## The ionisation energy and minimum direct gap of single layers that contain bromine

The following table summarises the ionisation energy and minimum direct gap obtained so far for 6 single layers that contain bromine. Every value comes from a calculation with PBEsol, run in ABINIT.

```
crystal  ionisation energy (eV)  minimum direct gap (eV)
LiBrO4                    8.292                      3.5
CdBr2                     7.150                      3.1
PbBr2                     6.928                      3.1
HgBr2                     6.924                      2.2
GeBr2                     6.375                      2.8
InBr                      4.959                      2.2
```

- Although the ionisation energy of PbBr2 (6.928 eV) is very close to that of HgBr2 (6.924 eV), the two differ clearly in minimum direct gap, with 3.1 eV against 2.2 eV.
- There is a general tendency for the minimum direct gap to be larger where the ionisation energy is higher, even if not every crystal follows it.
- This tendency does not hold everywhere. HgBr2 has a higher ionisation energy than GeBr2 (6.924 eV against 6.375 eV), yet its minimum direct gap of 2.2 eV is smaller than the 2.8 eV of GeBr2.